# Calculated formation energy, density of states near the Fermi level and volume per atom of crystals that contain platinum

This table gathers calculated values of formation energy, density of states near the Fermi level and volume per atom for 6 crystals that contain platinum. The calculations used PBEsol and were run in VASP. The mean atomic mass is set by the formula, not by the calculations.

| crystal | mean atomic mass (u) | formation energy (eV/atom) | DOS within 0.2 eV of the Fermi level (states/eV per atom) | volume per atom (Å³) |
|---|---|---|---|---|
| PtRh3 (Imm2) | 126.0 | 0.0511 | 1.80 | 13.9 |
| PtWO4 (Cmmm) | 73.8 | −1.3394 | 0.39 | 11.3 |
| LiPt (P2_13) | 101.0 | −0.3081 | 0.60 | 13.0 |
| PtGeTeS (R3m) | 106.8 | −0.1041 | 0.50 | 19.6 |
| HfPtSi2 (Pmn2_1) | 107.4 | −0.7080 | 0.29 | 15.2 |
| PtO2 (rutile) | 75.7 | −0.5639 | 0.51 | 10.9 |

Crystals with a larger volume per atom tend to have a higher mean atomic mass as well. Compare PtGeTeS and PtRh3: the volume per atom is larger for PtGeTeS (19.6 Å³ against 13.9 Å³), while the mean atomic mass of PtGeTeS is lower (106.8 u against 126.0 u). PtGeTeS shows the largest volume per atom in the table, at 19.6 Å³, while PtO2 shows the smallest, at 10.9 Å³.